For 8 crystals with the Heusler structure that contain silicon, the lattice parameter a, net spin moment per atom and density were calculated with PBE in VASP. The results are listed in the table below.

| crystal | a (Å) | net moment per atom (μB) | density (g/cm³) |
|---|---|---|---|
| Zr2TiSi | 4.7271 | 0.00 | 5.740 |
| V2FeSi | 5.8674 | 0.35 | 6.110 |
| MnFe2Si | 5.5840 | 0.75 | 7.428 |
| Ru2ReSi | 6.0592 | 0.37 | 12.434 |
| MnRu2Si | 5.9039 | 0.75 | 9.204 |
| CrRu2Si | 5.9112 | 0.50 | 9.076 |
| FeRu2Si | 5.9033 | 0.97 | 9.236 |
| MnNi2Si | 5.6957 | 0.95 | 7.204 |

Ru2ReSi has the largest lattice parameter a in the table (6.0592 Å). The smallest lattice parameter a is found for Zr2TiSi (4.7271 Å). In most of the table, where the density is higher, the lattice parameter a is larger as well. Compare MnFe2Si (density 7.428 g/cm³, lattice parameter a 5.5840 Å) with V2FeSi (density 6.110 g/cm³, lattice parameter a 5.8674 Å). The density is higher for MnFe2Si, but the lattice parameter a is smaller, contrary to the tendency. The 4 crystals that contain ruthenium have a mean lattice parameter a of 5.9444 Å. For the others the mean is 5.4686 Å.